For 14 films with (100) faces that contain oxygen, surface energy and mean nearest-neighbour distance were computed at the PET-OMAD-S level using UPET and are summarized in the table.

```
crystal        crystal structure    film  surface energy (J/m²)  mean nearest-neighbour distance (Å)
LaAgSO(100)               P4/nmm   4.0 Å                    0.5                               2.3832
Y2O3(100)                   C2/m  11.3 Å                    1.2                               2.2098
ZrTi2O(100)                 Cmmm   7.0 Å                    1.7                               2.1074
HfWO4(100)                   P-1  15.0 Å                    1.8                               2.0134
LiLaTiO4(100)             P4/nmm   5.6 Å                    0.8                               1.9917
LaAlO3(100)               I4/mcm   5.4 Å                    0.9                               1.9550
WO2(100)                  rutile  10.0 Å                    1.7                               1.9341
NbWO4(100)                  Cmmm   7.0 Å                    1.6                               1.9319
GaInO3(100)                 C2/m  12.7 Å                    0.5                               1.9084
RuO2(100)                 rutile   4.5 Å                    1.8                               1.8867
MoSiO4(100)                 Cmmm  12.7 Å                    1.6                               1.8048
SnSiO4(100)              P-42_1m   9.1 Å                    1.1                               1.7682
TaVO5(100)                Pmn2_1   7.5 Å                    0.4                               1.7579
SiO2(100)               P4_12_12   5.1 Å                    0.7                               1.6317
```

For LaAlO3(100) and WO2(100), mean nearest-neighbour distance agrees closely (1.9550 Å against 1.9341 Å), but surface energy does not (0.9 J/m² against 1.7 J/m²). No correlation between mean nearest-neighbour distance and surface energy can be identified from these values. Mean surface energy: 1.7 J/m² for the 3 crystals that contain tungsten, 1.0 J/m² for the rest.